For 18 crystals of three elements, the table gives the density and mean nearest-neighbour distance as calculated with MACE-MPA-0 in MACE.

```
crystal	structure	density (g/cm³)	mean nearest-neighbour distance (Å)
CsMgI3	P6_3/mmc	4.1	3.19
Lu3Sb2S	P-3m1	8.8	2.90
Cd4Te3Se	P3m1	5.4	2.81
Sr3PbO	Pm-3m	5.8	2.81
Ta4Al11Pt	C222	8.2	2.66
NiCu2Sn	Heusler	9.1	2.62
ZrTi9Ge6	Amm2	6.0	2.61
Ga2SbAs	R3m	5.2	2.54
MnAl4Ni3	P4/mmm	5.7	2.50
TiPdSi2	Pmc2_1	6.0	2.45
NiWGe	P4/nmm	13.0	2.43
Ga3AsP2	Imm2	4.4	2.40
Ni5Pt3Si4	P3m1	10.8	2.39
Li5NCl2	P2/m	1.8	2.18
NbVN2	P4/mmm	7.2	2.14
Li2MnO2	P-3m1	3.5	2.04
TaGaC2	R3m	8.5	2.03
Cr3FeO6	R3	5.0	2.00
```

The density ranges from 1.8 g/cm³ for Li5NCl2 to 13.0 g/cm³ for NiWGe. We see no clear link between the mean nearest-neighbour distance and the density here.